### Tellurium-doped crystals and their change in volume per atom, substitution energy, density of states near the Fermi level and distance to the site's neighbours

Listed here are 9 tellurium-doped crystals with their change in volume per atom, substitution energy, density of states near the Fermi level and distance to the site's neighbours, calculated with rVV10 in the unnamed code.

| crystal | crystal structure | defect | change in volume (%) | substitution energy (eV) | DOS within 0.4 eV of the Fermi level (states/eV per atom) | mean distance to neighbours (Å) |
|---|---|---|---|---|---|---|
| Sb8Se3 | R-3m | Te-doped, cell of 33 atoms | 1.076 | 0.241 | 0.2 | 3.0593 |
| ReW3SeS7 | P3m1 | Te-doped, cell of 36 atoms | 2.040 | 1.606 | 0.2 | 2.7557 |
| TaPt3Se4S4 | P3m1 | Te-doped, cell of 36 atoms | 1.452 | 1.150 | 0.3 | 2.9031 |
| TiSe2 | CdI2 type | Te-doped, cell of 27 atoms | 3.574 | 3.846 | 0.4 | 2.7657 |
| Hf2TiTaSe8 | C2/m | Te-doped, cell of 36 atoms | 1.152 | 0.765 | 0.4 | 2.8627 |
| NbWSeS3 | Cm | Te-doped, cell of 24 atoms | 1.520 | 0.853 | 0.5 | 2.7944 |
| CrCuBr4 | P2/m | Te-doped, cell of 24 atoms | 1.734 | 1.369 | 0.5 | 2.6173 |
| NbMoS4 | Cm | Te-doped, cell of 36 atoms | 2.107 | 1.217 | 0.5 | 2.7743 |
| TaSe2 | P6_3/mmc | Te-doped, cell of 36 atoms | 0.959 | 0.783 | 0.6 | 2.8215 |

The substitution energy tends to fall as the distance to the site's neighbours rises. For Te-doped TaPt3Se4S4 and Te-doped TaSe2 the order is not as expected. Te-doped TaPt3Se4S4 has a larger distance to the site's neighbours (2.9031 Å against 2.8215 Å) and a higher substitution energy (1.150 eV against 0.783 eV). Te-doped TiSe2 and Te-doped CrCuBr4 likewise depart from the trend. Of the two, Te-doped TiSe2 has the larger distance to the site's neighbours (2.7657 Å and 2.6173 Å). The substitution energy of Te-doped TiSe2 (3.846 eV) is nonetheless higher than that of Te-doped CrCuBr4 (1.369 eV). The distance to the site's neighbours of Te-doped ReW3SeS7 (2.7557 Å) is close to that of Te-doped TiSe2 (2.7657 Å). The substitution energy, however, is 1.606 eV for Te-doped ReW3SeS7 and 3.846 eV for Te-doped TiSe2. The distance to the site's neighbours ranges from 2.6173 Å for Te-doped CrCuBr4 to 3.0593 Å for Te-doped Sb8Se3.